Elastic constant C13, elastic constant C33 and density for a set of crystals of space group R3 that contain oxygen

Below are 17 crystals of space group R3 that contain oxygen with their elastic constant C13, elastic constant C33 and density, as calculated using VASP 6.6.1 with LDA.

```
crystal     C13 (GPa)  C33 (GPa)  density (g/cm³)
SnPbBi2O6          62         61              9.2
ScAlBi2O6          71        184              8.2
ZnCdSn2O6         106        194              7.2
LaScAlBiO6         85        225              7.3
ScIn3O6           129        232              6.6
MgZnSn2O6         103        237              6.3
Na2TaNbO6          95        237              6.0
MgHf2ZnO6         104        243              8.1
AlIn3O6           122        253              6.9
ScGaIn2O6         132        256              6.4
Sc2AlInO6         132        278              5.1
MgZnGe2O6         104        297              5.7
Li2TaSbO6         104        300              6.7
YAl3O6            109        330              4.7
AlGa2InO6         134        335              6.4
MgZnSi2O6         100        353              4.6
ScAl2GaO6         140        368              4.7
```

Crystals with a higher density mostly have a lower elastic constant C33, though not in every case. Against the tendency, Li2TaSbO6 shows a higher density than Na2TaNbO6 (6.7 g/cm³ vs. 6.0 g/cm³), while its elastic constant C33 is higher (300 GPa vs. 237 GPa). AlGa2InO6 and Sc2AlInO6 form a further exception. AlGa2InO6 has the higher density (6.4 g/cm³ against 5.1 g/cm³), yet its elastic constant C33 (335 GPa) is higher than that of Sc2AlInO6 (278 GPa).